Crystals that contain arsenic, with density and mean nearest-neighbour distance

We calculated the density and mean nearest-neighbour distance of 7 crystals that contain arsenic with PET-OMAD-S, using UPET. The table collects the results. Unlike the other columns, the mean atomic mass is taken from the formula alone.

```
crystal         structure  mean atomic mass (u)  density (g/cm³)  mean nearest-neighbour distance (Å)
AlGaAsN                P1                    46            4.732                                 2.06
ZnGeAsP               R3m                    61            4.788                                 2.34
GaIn2AsP2            P3m1                    73            4.919                                 2.49
Al3Ga5InSb3As6       P31m                    76            4.970                                 2.49
GaIn4Sb4As            R3m                   109            5.643                                 2.72
Y2TaAsO8               Cm                    47            6.421                                 1.94
AlNi2As            Pmn2_1                    55            6.991                                 2.35
```

Crystals with a higher mean atomic mass mostly have a larger mean nearest-neighbour distance too. AlNi2As and ZnGeAsP are one counterexample. The mean atomic mass of ZnGeAsP (61 u) is higher than that of AlNi2As (55 u), but the mean nearest-neighbour distance of ZnGeAsP (2.34 Å) is smaller than that of AlNi2As (2.35 Å). The mean nearest-neighbour distance ranges from 1.94 Å for Y2TaAsO8 up to 2.72 Å for GaIn4Sb4As.